The density and volume per atom of 7 crystals of space group P-4m2 were obtained from PBEsol calculations run in GPAW 26.7.0, and the results are tabulated here. The mean atomic mass was obtained from the formula of each crystal, not from the calculations.

| crystal | mean atomic mass (u) | density (g/cm³) | volume per atom (Å³) |
|---|---|---|---|
| HfGe2Sn | 110.6 | 6.44 | 28.53 |
| KNaHgTe2 | 103.6 | 4.76 | 36.17 |
| MnZnTe2 | 93.9 | 5.39 | 28.91 |
| VFeNi3Pd3 | 75.3 | 10.01 | 12.48 |
| CdSnP2 | 73.3 | 4.88 | 24.94 |
| Hf3WO8 | 70.6 | 11.11 | 10.55 |
| Zr2HfNbO8 | 48.5 | 7.46 | 10.79 |

The largest volume per atom in the table, 36.17 Å³, was found for KNaHgTe2. The smallest, 10.55 Å³, was found for Hf3WO8. Crystals with a higher density mostly had a smaller volume per atom. The tendency did not hold for HfGe2Sn and CdSnP2. HfGe2Sn had a density of 6.44 g/cm³ and a volume per atom of 28.53 Å³, while CdSnP2 had 4.88 g/cm³ and 24.94 Å³, so the higher density came with the larger volume per atom. HfGe2Sn was denser than CdSnP2 despite its larger volume per atom. Its mean atomic mass of 110.6 u, against 73.3 u for CdSnP2, accounted for this. The 3 crystals that contain hafnium had a mean volume per atom of 16.62 Å³, the others one of 25.62 Å³.

Calculations of this kind did not show whether all of these crystals can be made, and some of them exist only on paper.